## Table of change in volume per atom and distance to the site's neighbours for selenium-doped crystals

Listed here are 8 selenium-doped crystals with their change in volume per atom and distance to the site's neighbours, all calculated with Stillinger-Weber using LAMMPS 22 Jul 2025.

\begin{tabular}{lrrrr}
\hline
crystal & crystal structure & defect & change in volume (\%) & mean distance to neighbours (Å) \\
\hline
HgCdTe2 & P-4m2 & Se-doped, cell of 32 atoms & -1.22 & 2.66 \\
CdHgS2 & Pna2\_1 & Se-doped, cell of 32 atoms & 0.69 & 2.60 \\
Cd2HgS3 & P3m1 & Se-doped, cell of 36 atoms & 0.62 & 2.60 \\
ZnCdTe2 & P3m1 & Se-doped, cell of 36 atoms & -1.10 & 2.59 \\
CdS & wurtzite & Se-doped, cell of 36 atoms & 0.61 & 2.59 \\
ZnCd5S6 & P3m1 & Se-doped, cell of 36 atoms & 0.74 & 2.53 \\
Zn5TeS4 & R3m & Se-doped, cell of 30 atoms & 1.19 & 2.46 \\
ZnS & R3m & Se-doped, cell of 40 atoms & 1.11 & 2.42 \\
\hline
\end{tabular}

The largest change in volume per atom in the table belongs to Se-doped Zn5TeS4, at 1.19 %, and the smallest to Se-doped HgCdTe2, at −1.22 %. There is a general tendency for a larger change in volume per atom to be accompanied by a smaller distance to the site's neighbours. Compare Se-doped CdHgS2 with Se-doped ZnCdTe2: the change in volume per atom is 0.69 % for Se-doped CdHgS2 and −1.10 % for Se-doped ZnCdTe2, so larger for Se-doped CdHgS2, whereas the distance to the site's neighbours of Se-doped CdHgS2, 2.60 Å, is larger than that of Se-doped ZnCdTe2, 2.59 Å. The 3 crystals that contain tellurium have a mean change in volume per atom of −0.38 %, against 0.75 % for the rest.